The table lists the minimum direct gap and ionisation energy of 11 films that contain oxygen, as calculated with HSE06 in the unnamed code. The calculations were based on structures previously relaxed with PBEsol.

| crystal | crystal structure | film | minimum direct gap (eV) | ionisation energy (eV) |
|---|---|---|---|---|
| Ca4As2O(100) | I4/mmm | 4.5 Å | 1.46 | 3.41 |
| MgPbO3(11-20) | R3c | 10.8 Å | 2.07 | 7.97 |
| Mg2ZnO3(11-20) | P-3m1 | 6.0 Å | 2.84 | 5.64 |
| TiSiN2O(010) | Cc | 11.6 Å | 3.06 | 5.94 |
| LuGaO3(001) | C2/m | 11.9 Å | 3.23 | 7.42 |
| ZrTiO4(001) | P2/c | 12.7 Å | 3.84 | 7.06 |
| LiGeBO4(100) | I-4 | 4.5 Å | 3.98 | 8.48 |
| Cd2H2BrClO2(11-20) | P3m1 | 5.5 Å | 4.20 | 7.89 |
| Sc2O3(11-20) | P-3m1 | 10.1 Å | 4.38 | 5.73 |
| SrCaTi2O6(100) | I-42m | 5.4 Å | 4.94 | 6.60 |
| Sr2ZrHfO6(100) | I4/m | 11.5 Å | 5.32 | 6.95 |

The ionisation energy and the minimum direct gap do not appear to be related in any clear way here.